# Computed maximum atomic spin moment and gap between filled and empty levels for point defects in crystals that contain titanium

The 6 point defects in crystals that contain titanium in the table below were treated with PBE0 in VASP, and their calculated maximum atomic spin moment and gap between filled and empty levels are listed. Prior to these calculations, all structures were relaxed with PBE.

```
crystal    crystal structure                                       defect  max. spin moment of an atom (μB)  gap between filled and empty levels (eV)
HfTiO4                    Cm                                      12.5% N                              0.57                                     2.995
TiSiC2                  P3m1                   Nb-doped, cell of 32 atoms                              0.12                                     0.000
Sr3Ti2O7              I4/mmm  Sr vacancy (12-fold site), cell of 23 atoms                              0.44                                     0.000
TiSiO4                  Cmmm                    V-doped, cell of 24 atoms                              0.94                                     3.399
LiTiFeO4                Imm2             O interstitial, cell of 29 atoms                              4.13                                     4.095
HfTiSi2O8               Cmmm             F interstitial, cell of 25 atoms                              0.41                                     2.498
```

A larger gap between filled and empty levels is, on the whole, accompanied by a larger maximum atomic spin moment. The F interstitial in HfTiSi2O8 and the Sr vacancy in Sr3Ti2O7 depart from this pattern: with 2.498 eV against 0.000 eV, the F interstitial in HfTiSi2O8 has the larger gap between filled and empty levels, yet its maximum atomic spin moment of 0.41 μB is smaller than the 0.44 μB found for the Sr vacancy in Sr3Ti2O7.